## Films with (11-20) faces: ionisation energy and electron affinity

Using BLYP in SIESTA, we calculated the ionisation energy and electron affinity of 13 films with (11-20) faces, and the results are listed below. Before these calculations, the crystal structures were relaxed with PBEsol.

| crystal | crystal structure | film | ionisation energy (eV) | electron affinity (eV) |
|---|---|---|---|---|
| ScAlN2(11-20) | R-3m | 7.6 Å | 3.2 | 2.5 |
| LuYO3(11-20) | P3m1 | 5.4 Å | 3.4 | 0.9 |
| Ti2NiPtGe2(11-20) | R3m | 8.1 Å | 3.5 | 3.4 |
| SnGeSiC(11-20) | R3m | 7.5 Å | 4.1 | 3.9 |
| Al4C3(11-20) | R-3m | 6.7 Å | 4.3 | 2.8 |
| Ga3SbAsP(11-20) | P3m1 | 6.1 Å | 4.6 | 4.3 |
| GaAlAs2(11-20) | R3m | 16.0 Å | 4.8 | 3.7 |
| GaInAs2(11-20) | P3m1 | 8.3 Å | 4.8 | 3.5 |
| ZnTe(11-20) | wurtzite | 8.6 Å | 5.0 | 2.6 |
| MgCdSeS(11-20) | P3m1 | 6.3 Å | 5.9 | 3.3 |
| ScInO3(11-20) | R3c | 10.8 Å | 6.2 | 4.1 |
| Li2NbBiO6(11-20) | R-3 | 5.2 Å | 6.5 | 5.3 |
| RhF3(11-20) | R-3c | 9.8 Å | 6.6 | 6.5 |

There is a general tendency for the electron affinity to be larger in crystals whose ionisation energy is higher. Counterexample: ZnTe(11-20), ionisation energy 5.0 eV, electron affinity 2.6 eV, against SnGeSiC(11-20), ionisation energy 4.1 eV, electron affinity 3.9 eV. The ionisation energy is higher for ZnTe(11-20), the electron affinity smaller. The table spans ionisation energy values from 3.2 eV for ScAlN2(11-20) up to 6.6 eV for RhF3(11-20).